# A comparison of point defects in crystals that contain antimony by distance to the site's neighbours and change in volume per atom

In the table I have put together the distance to the site's neighbours and change in volume per atom of 15 point defects in crystals that contain antimony. I calculated every value myself in VASP at the PBEsol level.

| crystal | crystal structure | defect | mean distance to neighbours (Å) | change in volume (%) |
|---|---|---|---|---|
| AlGaSbAs | Pmm2 | Pb-doped, cell of 32 atoms | 2.83 | 2.445 |
| AlB3Sb2P2 | Cmm2 | Se-doped, cell of 32 atoms | 2.45 | 2.096 |
| CsRbSb2O6 | Fm-3m | 25% Sn | 2.11 | 1.422 |
| Mg4AlSb | R-3m | Pb-doped, cell of 24 atoms | 3.16 | 1.343 |
| Al2In2Sb3P | Pmm2 | 25% Sn | 2.85 | 1.184 |
| Mn2CuAgSb2 | P-4m2 | Te-doped, cell of 24 atoms | 2.95 | 0.610 |
| AlInSbAs | Pmm2 | 25% Ge | 2.54 | 0.120 |
| Al2Ga2Sb3As | R3m | 16.7% Sn | 2.68 | 0.036 |
| Rb3Au3Sb2 | R-3m | Pt-doped, cell of 32 atoms | 2.61 | -0.086 |
| CdSnBiSb | R3m | 14.3% Al | 2.71 | -0.647 |
| In3Sb2As | P-3m1 | P-doped, cell of 24 atoms | 2.77 | -0.786 |
| InSb | I-4m2 | 25% Hg, −1% biaxial strain in the (001) plane | 3.02 | -0.973 |
| Al4BSbAs4 | Cm | 12.5% Zn | 2.42 | -1.022 |
| Al2InSb3 | P3m1 | 16.7% Zn | 2.60 | -1.651 |
| BaMn2Sb2 | I4/mmm | La-doped, cell of 25 atoms | 3.46 | -2.754 |

Comparing the change in volume per atom with the distance to the site's neighbours, I did not see a consistent pattern in these crystals. Of all the crystals in the table, La-doped BaMn2Sb2 has the largest distance to the site's neighbours (3.46 Å) and CsRbSb2O6 with 25% Sn the smallest (2.11 Å).